Films with (101) faces: mean nearest-neighbour distance, work function and density of states near the Fermi level

VASP calculations at the r2SCAN level gave the mean nearest-neighbour distance, work function and density of states near the Fermi level of 13 films with (101) faces shown in the table.

```
crystal        crystal structure    film  mean nearest-neighbour distance (Å)  work function (eV)  DOS within 0.2 eV of the Fermi level (states/eV per atom)
TiNiSi4(101)              P4/mmm   9.5 Å                               2.3624                 5.1                                                       0.40
Ni2B(101)                 I4/mcm   4.8 Å                               2.0324                 5.0                                                       0.48
MnPt(101)                 P4/mmm   8.9 Å                               2.6570                 4.6                                                       0.38
NiMo2(101)                I4/mcm   5.5 Å                               2.4301                 4.5                                                       1.00
TiAl(101)                 P4/mmm   9.2 Å                               2.7733                 4.4                                                       1.11
TiSb2(101)                I4/mcm  10.8 Å                               2.8119                 4.3                                                       0.55
Cd(101)                   I4/mmm  13.9 Å                               2.9790                 4.3                                                       0.39
BaRu2As2(101)             I4/mmm  11.8 Å                               2.6027                 4.2                                                       0.57
BaRh2As2(101)             I4/mmm  11.5 Å                               2.5796                 4.1                                                       0.47
W2B(101)                  I4/mcm   3.6 Å                               2.1806                 4.0                                                       0.68
Al3Ru2(101)               I4/mmm   9.0 Å                               2.5014                 3.9                                                       0.35
Hf2Ge(101)                I4/mcm   4.1 Å                               2.7685                 3.7                                                       0.95
Zr2Ni(101)                I4/mcm   8.0 Å                               2.6052                 3.5                                                       1.15
```

Cd(101) has the largest mean nearest-neighbour distance (2.9790 Å) and Ni2B(101) the smallest (2.0324 Å). Comparing the mean nearest-neighbour distance with the work function for these crystals gives no clear relation.